Overview of mean nearest-neighbour distance and density of states near the Fermi level in crystals that contain palladium

The values below are mean nearest-neighbour distance and density of states near the Fermi level of 9 crystals that contain palladium, computed with PBEsol as implemented in VASP 6.6.1.

\begin{tabular}{lrrr}
\hline
crystal & structure & mean nearest-neighbour distance (Å) & DOS within 0.2 eV of the Fermi level (states/eV per atom) \\
\hline
ZrPd & CsCl type & 2.87 & 1.1 \\
NiPdPt2Si2Ge2 & Pm & 2.40 & 0.3 \\
In4Pd & I4\_1/a & 2.76 & 0.4 \\
CoPdSi2 & Pmn2\_1 & 2.31 & 0.3 \\
PdPt2 & P6\_3/mmc & 2.59 & 1.8 \\
NiPd3Si4 & R3 & 2.46 & 0.3 \\
In2Ni2Pd & P3m1 & 2.53 & 0.5 \\
BaNiPdAs2 & I-4m2 & 2.64 & 0.7 \\
MnNiPdPt & Pmmm & 2.63 & 1.0 \\
\hline
\end{tabular}

In this table, mean nearest-neighbour distance and density of states near the Fermi level tend to rise together. Compare In4Pd and PdPt2: the mean nearest-neighbour distance is 2.76 Å for In4Pd and 2.59 Å for PdPt2, yet the density of states near the Fermi level of In4Pd, 0.4 states/eV per atom, is lower than that of PdPt2, 1.8 states/eV per atom. These calculations do not show whether all of these crystals can be made, and some exist only on paper.